Listed below are 9 crystals of space group Fmmm. For each, the density of states near the Fermi level and Fermi velocity were obtained by calculation with PBEsol in FLEUR. The structures used here are those obtained earlier by relaxation with PBE.

```
crystal  DOS within 0.2 eV of the Fermi level (states/eV per atom)  mean Fermi velocity (×10⁵ m/s)
Fe2Pd                                                          0.9                            3.34
Fe2Co                                                          0.7                            3.82
TiMo2                                                          1.1                            4.50
Ta2Mo                                                          0.9                            5.50
WMo2                                                           0.6                            7.14
W2Mo                                                           0.5                            7.22
TaMo2                                                          0.5                            7.48
NbMo2                                                          0.5                            7.77
GeSn                                                           0.4                            9.09
```

Crystals with a higher density of states near the Fermi level tend to have a lower Fermi velocity. An exception is TiMo2 compared with Fe2Pd. Although TiMo2 has the higher density of states near the Fermi level, 1.1 states/eV per atom against 0.9 states/eV per atom, its Fermi velocity of 4.50 ×10⁵ m/s is higher than the 3.34 ×10⁵ m/s of Fe2Pd. The highest density of states near the Fermi level in the table belongs to TiMo2, with 1.1 states/eV per atom, and the lowest to GeSn, with 0.4 states/eV per atom.